## Computed elastic constant C33, bulk modulus and maximum zone-centre phonon frequency without LO shift for crystals of space group P-4m2

Calculations with LDA, carried out in VASP 6.6.1, provided the elastic constant C33, bulk modulus and maximum zone-centre phonon frequency without LO shift of the 16 crystals of space group P-4m2 given in the table.

```
crystal     C33 (GPa)  bulk modulus (GPa)  max. phonon at Γ, no LO shift (cm⁻¹)
ZnHg3Te4        62.44               48.89                                 176.7
ZnCdTe2         68.30               50.14                                 179.7
TiSiC2         317.11              199.72                                 819.5
GaInP2         119.33               79.16                                 344.1
Si3Sn          126.30               78.39                                 457.8
GaAlN2         290.22              206.73                                 703.9
GaInN2         235.03              170.25                                 629.6
In2SbAs         72.00               52.07                                 206.5
SiGeS4          33.39               38.57                                 613.9
SiPbS4          33.03               36.61                                 552.4
AlGaIn2Sb4      74.21               51.16                                 317.2
CdZnS2         101.58               76.30                                 317.0
B2PN           524.05              241.63                                 916.9
Si3Ge          150.08               90.40                                 489.7
MgHgSe2         59.94               53.40                                 288.6
CdHgS2          79.09               67.45                                 289.7
```

In general, a higher bulk modulus is accompanied by a higher elastic constant C33. This trend is not followed by MgHgSe2 and ZnCdTe2. For MgHgSe2, the bulk modulus is 53.40 GPa and the elastic constant C33 is 59.94 GPa, while for ZnCdTe2 they are 50.14 GPa and 68.30 GPa. Thus the bulk modulus of MgHgSe2 is higher, but its elastic constant C33 is lower. A mean bulk modulus of 206.20 GPa is obtained for the 3 crystals that contain nitrogen, compared with 70.94 GPa for the rest.